**Gap between filled and empty levels and defect formation energy for a set of point defects in crystals that contain selenium**

Calculations with r2SCAN+D3(BJ) in GPAW were carried out for 11 point defects in crystals that contain selenium, and the resulting gap between filled and empty levels and defect formation energy are collected in the table.

| crystal | crystal structure | defect | gap between filled and empty levels (eV) | defect formation energy (eV) |
|---|---|---|---|---|
| ZrHf3Se3S5 | Pm | Se vacancy (site 3 of 3), cell of 35 atoms | 0.000 | 3.75 |
| WMoSe2S2 | Pm | S vacancy (site 2 of 4), cell of 23 atoms | 0.547 | 3.63 |
| Bi2Sb2Te3Se3 | R3m | Sb vacancy (site 2 of 2), cell of 29 atoms | 0.000 | 2.30 |
| Mo2Se3S | P3m1 | S interstitial, cell of 25 atoms | 0.448 | 2.27 |
| BiSb3Te3Se3 | R3m | Te vacancy (site 3 of 3), cell of 29 atoms | 0.229 | 1.71 |
| SiSe2 | Ibam | Se vacancy, cell of 35 atoms | 1.979 | 1.58 |
| Sb4Te5Se | C2/m | Te vacancy (site 1 of 3), cell of 29 atoms | 0.325 | 1.49 |
| Hf2SeS3 | P3m1 | S interstitial, cell of 25 atoms | 1.038 | 1.34 |
| As2Se3 | C2/m | Se vacancy (site 2 of 3), cell of 29 atoms | 0.663 | 0.87 |
| ZrHf2Se2S4 | C2/m | Hf interstitial, cell of 28 atoms | 0.000 | −1.31 |
| ZrSeS | P3m1 | F interstitial, cell of 28 atoms | 0.000 | −1.82 |

When only the 3 crystals that contain zirconium are considered, the mean gap between filled and empty levels is 0.000 eV. The rest average 0.654 eV. Within this table, gap between filled and empty levels cannot be predicted from defect formation energy in any evident way. The energies given are for neutral defects, where atoms are exchanged with the pure elements.